# Elastic constant C11, elastic constant C13 and shear modulus of crystals of space group P6/mmm

The elastic constant C11, elastic constant C13 and shear modulus of 9 crystals of space group P6/mmm were calculated with PBEsol in the unnamed code, and the results are collected in the following table.

| crystal | C11 (GPa) | C13 (GPa) | shear modulus (GPa) |
|---|---|---|---|
| NaIn2 | 55.96 | 23.1 | 11.1 |
| NaHg2 | 65.87 | 16.8 | 14.2 |
| HfAl2 | 186.72 | 76.4 | 65.5 |
| CaPd5 | 206.16 | 94.3 | 60.9 |
| Hf | 209.38 | 49.7 | 63.9 |
| CoSn | 254.14 | 74.2 | 80.5 |
| Al3Mo4 | 344.45 | 114.8 | 104.2 |
| LaRu3B2 | 375.79 | 149.3 | 104.3 |
| ScNbB4 | 620.15 | 115.1 | 247.0 |

Shear modulus and elastic constant C11 are positively correlated in this set: crystals whose shear modulus is higher mostly have a higher elastic constant C11. The trend does not hold for HfAl2 and CaPd5. Although the shear modulus of HfAl2, 65.5 GPa, is higher than that of CaPd5, 60.9 GPa, the elastic constant C11 of HfAl2 (186.72 GPa) is lower than that of CaPd5 (206.16 GPa). The shear modulus ranges from 11.1 GPa for NaIn2 to 247.0 GPa for ScNbB4.